Below are 13 crystals that contain zinc with their mean nearest-neighbour distance and band gap. All values were calculated with PBE in GPAW.

| crystal | structure | mean nearest-neighbour distance (Å) | band gap (eV) |
|---|---|---|---|
| ZnS | zinc blende | 2.356 | 2.0 |
| MgZnCdS3 | P3m1 | 2.427 | 1.6 |
| ZnSe | P4_2/mnm | 2.459 | 1.3 |
| Zn4TeSe3 | P-43m | 2.517 | 1.0 |
| ZnGa2Te4 | Aem2 | 2.656 | 0.8 |
| Nb4ZnPbC2 | P-6m2 | 2.385 | 0.0 |
| Sr2ZnBi2 | Ibam | 3.031 | 0.0 |
| ZnSi2GeP4 | I-4 | 2.311 | 0.0 |
| ZnCo3C | Pm-3m | 2.026 | 0.0 |
| ZnSnO2 | P-4m2 | 2.103 | 0.0 |
| Y2ZnSnS6 | P-6m2 | 2.525 | 0.0 |
| ZnPbTe2 | R-3m | 3.004 | 0.0 |
| LiZn | Fd-3m | 2.673 | 0.0 |

The mean nearest-neighbour distance is largest for Sr2ZnBi2, at 3.031 Å, and smallest for ZnCo3C, at 2.026 Å. Comparing band gap with mean nearest-neighbour distance across these crystals, I find no recognisable pattern.